## The density and volume per atom of crystals that contain sulfur

Here are 13 crystals that contain sulfur with their density and volume per atom. Every value comes from a PBEsol+D3 calculation run in VASP.

| crystal | structure | density (g/cm³) | volume per atom (Å³) |
|---|---|---|---|
| VS2 | CdI2 type | 4.141 | 15.38 |
| ZnS | wurtzite | 4.312 | 18.76 |
| ZnS | zinc blende | 4.315 | 18.75 |
| TaS2 | P6_3/mmc | 7.642 | 17.75 |
| PtS2 | CdI2 type | 8.900 | 16.12 |
| CdS | wurtzite | 4.965 | 24.16 |
| TaS2 | CdI2 type | 7.582 | 17.89 |
| AgGaS2 | I-42d | 4.936 | 20.33 |
| TlS | rock salt | 8.546 | 22.97 |
| ZnS | P6_3mc | 4.315 | 18.75 |
| TlCu2S2 | I4/mmm | 7.410 | 17.73 |
| BaS | rock salt | 4.448 | 31.62 |
| HfS2 | CdI2 type | 6.456 | 20.80 |

In this set, the density does not follow the volume per atom in any obvious way. It helps to keep one relation in mind: density is mean atomic mass divided by volume per atom. Mass in u over volume in Å³, times 1.6605, gives g/cm³. The 3 crystals that contain zinc have a mean density of 4.314 g/cm³, compared with 6.503 g/cm³ for the rest.